**Table of mean nearest-neighbour distance and surface energy for films that contain silicon**

This table holds the mean nearest-neighbour distance and surface energy of 9 films that contain silicon. The numbers come from PBE calculations run in Quantum ESPRESSO 7.5.

| crystal | crystal structure | film | mean nearest-neighbour distance (Å) | surface energy (J/m²) |
|---|---|---|---|---|
| ZrVSi(100) | P4/nmm | 9.2 Å | 2.580 | 2.478 |
| TiSiN2(11-20) | R-3m | 6.9 Å | 1.942 | 2.181 |
| NiPdSi2(010) | Pmc2_1 | 11.9 Å | 2.350 | 1.701 |
| RuSi(110) | CsCl type | 10.4 Å | 2.493 | 1.625 |
| HfVSi4(010) | Amm2 | 7.1 Å | 2.481 | 1.606 |
| YNbSi4(010) | Amm2 | 7.3 Å | 2.551 | 1.493 |
| Si2P2O(010) | Cmc2_1 | 12.7 Å | 1.884 | 0.725 |
| SiGeO4(100) | C2 | 4.2 Å | 1.661 | 0.478 |
| CdSiO3(100) | C2/m | 20.2 Å | 1.760 | 0.085 |

Of all crystals in the table, ZrVSi(100) has the largest mean nearest-neighbour distance (2.580 Å). SiGeO4(100) has the smallest mean nearest-neighbour distance (1.661 Å). As a rule, a higher surface energy comes with a larger mean nearest-neighbour distance. There may be exceptions. Compare TiSiN2(11-20) (surface energy 2.181 J/m², mean nearest-neighbour distance 1.942 Å) with YNbSi4(010) (surface energy 1.493 J/m², mean nearest-neighbour distance 2.551 Å). TiSiN2(11-20) has the higher surface energy, yet the smaller mean nearest-neighbour distance.